### Calculated Debye temperature and density of crystals of space group R-3m

What follows is a table of Debye temperature and density for 7 crystals of space group R-3m, computed with the unnamed code at the r2SCAN+rVV10 level. The mean atomic mass in the table is not a result of the calculations but follows directly from the chemical formula.

\begin{tabular}{lrrr}
\hline
crystal & elastic Debye temperature (K) & density (g/cm³) & mean atomic mass (u) \\
\hline
CrAl3Cd2S8 & 383.98 & 3.8 & 44 \\
Cr3AlCd2S8 & 363.17 & 4.1 & 47 \\
Ge2SeS & 380.57 & 5.2 & 64 \\
BaHgO2 & 137.13 & 6.6 & 92 \\
Cu3AgO2 & 165.18 & 6.6 & 55 \\
BaPbO2 & 176.38 & 6.6 & 94 \\
AgAu3O2 & 98.65 & 11.6 & 122 \\
\hline
\end{tabular}

As a rule, though not without exceptions, the crystals whose density is higher are those whose Debye temperature is lower. One departure from this trend is Ge2SeS: its density of 5.2 g/cm³ is higher than that of Cr3AlCd2S8 (4.1 g/cm³), yet its Debye temperature, 380.57 K, is higher than the 363.17 K of Cr3AlCd2S8. The mean Debye temperature is 375.91 K among the 3 crystals that contain sulfur and 144.34 K among the rest. The Debye temperature ranges from 98.65 K for AgAu3O2 up to 383.98 K for CrAl3Cd2S8.